The table lists the density, shear modulus and elastic constant C44 of 16 crystals that contain silver. All values were calculated with SevenNet-0 in SevenNet 0.13.0.

```
crystal,structure,density (g/cm³),shear modulus (GPa),C44 (GPa)
InAg2Ge,P4/mmm,8.4,2.44,1
Ag2AuSn,P3m1,10.9,6.24,8
Sc4AgPb,P-6m2,6.0,8.49,10
Ag2HgGeSe4,I-42m,6.0,8.78,11
CuAg2Sn,P3m1,8.8,12.55,13
ErAgSn,half-Heusler,8.6,18.31,21
TaNbAg2O6,R3,7.7,19.16,15
CaAgAs,P6_3/mmc,5.5,19.73,20
Al5CuAg,P-6m2,4.6,21.20,22
LiAgO,I4/mmm,5.2,21.44,14
CuAg,WC type,9.3,24.12,23
Cu4Ag5,I4/mmm,9.5,24.68,35
InCu4Ag,F-43m,9.1,27.46,32
NiCu2Ag,P4/mmm,9.3,33.53,52
LiAgO,P4/mmm,5.9,35.51,17
TaCo2Ag,P4/mmm,12.2,42.37,46
```

The shear modulus is highest for TaCo2Ag and lowest for InAg2Ge. The values are 42.37 GPa and 2.44 GPa. Crystals with a higher shear modulus mostly have a higher elastic constant C44 as well. There are exceptions. Compare LiAgO (I4/mmm) and ErAgSn. LiAgO (I4/mmm) has the higher shear modulus, 21.44 GPa against 18.31 GPa. But its elastic constant C44 is lower, 14 GPa against 21 GPa. The 3 crystals that contain tin have a mean shear modulus of 12.37 GPa. The others have a mean of 22.22 GPa.